### Calculated mean nearest-neighbour distance and density of states near the Fermi level of crystals that contain tin

Calculations with revTPSS in VASP 6.6.1 were carried out for 17 crystals that contain tin. The resulting mean nearest-neighbour distance and density of states near the Fermi level are summarized in the table. The column of mean atomic masses is given by the formula of each crystal rather than by the calculations.

```
crystal             mean atomic mass (u)  mean nearest-neighbour distance (Å)  DOS within 0.2 eV of the Fermi level (states/eV per atom)
Na6CdSn2 (C2/m)                    54.20                                 3.05                                                        0.1
AgSn (R-3m)                       113.29                                 2.93                                                        0.3
Ag5AuSn2 (Amm2)                   121.72                                 2.91                                                        0.3
AuSn4 (Ccce)                      134.36                                 2.85                                                        0.4
Pt3Sn (P6_3/mmc)                  175.99                                 2.82                                                        0.5
AuSn (NiAs type)                  157.84                                 2.81                                                        0.3
GeSn (C2/m)                        95.67                                 2.74                                                        0.4
Ge2SnPb (R3m)                     117.79                                 2.68                                                        0.1
Cu5AuSn2 (Amm2)                    94.02                                 2.63                                                        0.3
Si3Sn5 (P1)                        84.73                                 2.56                                                        0.2
Ni3Sn (P6_3/mmc)                   73.70                                 2.53                                                        0.6
Ni2Sn (P6_3/mmc)                   78.70                                 2.49                                                        0.6
Si4GeSn3 (P2)                      67.64                                 2.49                                                        0.0
Na2SnPbO4 (P-6m2)                  54.49                                 2.18                                                        0.1
Mn2FeSnC (P4/mmm)                  59.29                                 2.08                                                        0.8
KTiSn2O6 (Amm2)                    42.04                                 2.02                                                        0.2
BaAl2SnO6 (P4/mmm)                 40.60                                 2.01                                                        0.2
```

A broad positive relation between mean atomic mass and mean nearest-neighbour distance is seen: the crystals with a higher mean atomic mass mostly show a larger mean nearest-neighbour distance. An exception to this tendency is provided by Ge2SnPb and Na6CdSn2: Ge2SnPb has the higher mean atomic mass of the two (117.79 u against 54.20 u), yet its mean nearest-neighbour distance (2.68 Å) is smaller than that of Na6CdSn2 (3.05 Å). The mean nearest-neighbour distance is largest for Na6CdSn2 (3.05 Å) and smallest for BaAl2SnO6 (2.01 Å). It should be kept in mind that such calculations do not establish whether each of these crystals can be synthesized. Some are known only as computed structures.